# Tantalum vacancies and their calculated outward shift of the neighbours, defect formation energy and gap between filled and empty levels

The table below lists the outward shift of the neighbours, defect formation energy and gap between filled and empty levels of 12 tantalum vacancies. All values were calculated with r2SCAN in the unnamed plane-wave code.

```
crystal	crystal structure	defect	mean outward shift of neighbours (Å)	defect formation energy (eV)	gap between filled and empty levels (eV)
Ta3NbN4	Cmm2	Ta vacancy (site 1 of 2), cell of 31 atoms	0.11	3.78	0.00
SrTa2O6	P4/mmm	Ta vacancy, cell of 35 atoms	-0.28	16.01	1.46
Ba2TaAlO6	P4/mmm	Ta vacancy, cell of 39 atoms	0.24	16.21	0.00
KLiTa2O6	R3	Ta vacancy (site 1 of 2), cell of 29 atoms	0.37	17.12	1.41
LuScTa2O8	C2	Ta vacancy (site 2 of 2), cell of 23 atoms	0.14	17.73	0.16
NaLiTaNbO6	R3	Ta vacancy, cell of 39 atoms	0.36	17.97	0.00
TaNbAl2O8	Pnc2	Ta vacancy, cell of 47 atoms	0.14	18.33	0.83
TaAlO4	Pbcn	Ta vacancy, cell of 47 atoms	0.14	18.49	0.71
ScZrTaO6	P4_2nm	Ta vacancy, cell of 35 atoms	0.28	18.89	0.78
ScHfTaO6	P4_2nm	Ta vacancy, cell of 35 atoms	0.27	19.08	0.70
LiTaO3	R3c	Ta vacancy, cell of 39 atoms	0.24	19.19	0.00
KTaO3	cubic perovskite	Ta vacancy, cell of 39 atoms	0.11	19.55	0.00
```

Sorting by gap between filled and empty levels does not put the defect formation energy values into any recognisable order.

All defects considered here are neutral. Their energies refer to atoms exchanged with the pure elements.